Band gaps across crystals of space group Cm

Calculated band gaps for 11 crystals of space group Cm. Method: HSE06. Code: the unnamed code. Before these runs, all structures were relaxed with PBEsol. Mean atomic mass was taken from the chemical formula. No calculation involved.

```
crystal        mean atomic mass (u)  band gap (eV)
Mg5ZnO6                       23.57            4.4
ZnCd3HgSe5                    99.81            1.2
AlBAs2                        46.91            1.2
YScTa2O8                      51.98            5.3
AlGa2BiO6                     47.14            3.2
NaLi2Sc3N3Cl3                 26.68            4.8
AlIn5Sb4As2                  103.16            0.3
Mg5CdO6                       27.49            3.7
CrNi10W                       68.56            0.0
MgZn4Cd3O8                    46.94            2.0
Al2GaBSb2As2                  65.98            0.9
```

Where the mean atomic mass is higher, the band gap is mostly smaller. Not all pairs follow. For YScTa2O8, mean atomic mass is 51.98 u and band gap is 5.3 eV. For AlBAs2, mean atomic mass is 46.91 u and band gap is 1.2 eV. So the higher mean atomic mass comes with the larger band gap here.

Average band gap: 3.7 eV over the 5 crystals that contain oxygen, 1.4 eV over all others. The band gap of YScTa2O8 is the largest here, 5.3 eV. That of CrNi10W is the smallest, 0.0 eV.